We ran revPBE calculations in SIESTA on 6 crystals of space group I4/mmm, and what you see in the table are the resulting Fermi velocity and density of states near the Fermi level. We took the structures as relaxed with PBEsol and then ran the calculations on them. The mean atomic mass isn't something we calculated. It follows directly from the formula.

| crystal | mean Fermi velocity (×10⁵ m/s) | DOS within 0.2 eV of the Fermi level (states/eV per atom) | mean atomic mass (u) |
|---|---|---|---|
| TaNi3 | 4.344 | 0.4 | 89.3 |
| CoCu2 | 3.756 | 0.8 | 62.0 |
| TiRu3 | 3.479 | 1.2 | 87.8 |
| VPd3 | 3.066 | 0.8 | 92.6 |
| CrNi3 | 2.505 | 0.9 | 57.0 |
| Ni3Cu | 2.209 | 1.2 | 59.9 |

If you sort by density of states near the Fermi level, the Fermi velocity mostly goes down, so a higher density of states near the Fermi level tends to come with a lower Fermi velocity. Against the trend, TiRu3 has a higher density of states near the Fermi level than CrNi3, 1.2 states/eV per atom against 0.9 states/eV per atom, and a Fermi velocity that is higher, 3.479 ×10⁵ m/s against 2.505 ×10⁵ m/s. The Fermi velocity spans from 2.209 ×10⁵ m/s for Ni3Cu up to 4.344 ×10⁵ m/s for TaNi3.